**Table of volume per atom, density of states near the Fermi level and density for crystals that contain copper**

This table gives 10 crystals that contain copper with their volume per atom, density of states near the Fermi level and density, calculated in VASP 6.6.1 with optB86b-vdW. Mean atomic mass is not a calculated result. It follows from the formula.

```
crystal	structure	volume per atom (Å³)	DOS within 0.2 eV of the Fermi level (states/eV per atom)	density (g/cm³)	mean atomic mass (u)
Al5Cu	C2/m	15.49	0.4	3.546	33.08
Al2Cu	antifluorite	15.93	0.3	4.084	39.17
Cu2ZnSnS4	P-42m	20.00	0.1	4.560	54.93
AlCu	P3m1	13.78	0.3	5.455	45.26
CrFeNiCu	P4mm	11.14	1.0	8.573	57.52
Al2CuRu3	P4/mmm	13.17	1.1	8.838	70.12
Nb2Cu3Ag	P3m1	15.06	0.7	8.903	80.72
Cu3Sn	Pmmn	14.28	0.3	8.990	77.34
TiCu2W	Pmm2	14.03	0.8	10.617	89.70
Al2CuPt3	P4/mmm	14.16	0.3	13.738	117.12
```

Crystals with a higher density of states near the Fermi level mostly have a smaller volume per atom, with some exceptions. Nb2Cu3Ag and AlCu go against this: Nb2Cu3Ag has the higher density of states near the Fermi level (0.7 states/eV per atom against 0.3 states/eV per atom) but the larger volume per atom (15.06 Å³ against 13.78 Å³). Density of states near the Fermi level is highest for Al2CuRu3 (1.1 states/eV per atom) and lowest for Cu2ZnSnS4 (0.1 states/eV per atom).